For 8 crystals that contain sulfur, we collect here the effective electron masses as calculated with vdW-DF2 using SIESTA 5.4.2. The geometries were taken from an earlier relaxation carried out with PBEsol. The mean atomic mass is included for reference. It follows from the formula and is not an outcome of the calculations.

\begin{tabular}{lrrr}
\hline
crystal & structure & mean atomic mass (u) & electron mass (mₑ) \\
\hline
Mg3HgTe3S & Pmm2 & 86.0 & 0.2 \\
Rb4GeS4 & P-43m & 60.3 & 0.4 \\
La4Se3SO4 & Cm & 74.1 & 0.5 \\
CaCdS2O8 & Amm2 & 28.7 & 0.5 \\
La4SeS3O4 & Cm & 66.2 & 0.5 \\
Sb2TeS2 & I4\_1md & 87.0 & 0.6 \\
CaLa2S4 & I-42d & 63.7 & 0.6 \\
LaSO & Cmce & 62.3 & 0.7 \\
\hline
\end{tabular}

The effective electron mass spans from 0.2 mₑ for Mg3HgTe3S up to 0.7 mₑ for LaSO. Knowing the effective electron mass of a crystal here tells us little about its mean atomic mass. The mean effective electron mass is 0.6 mₑ among the 4 crystals that contain lanthanum and 0.4 mₑ among the rest.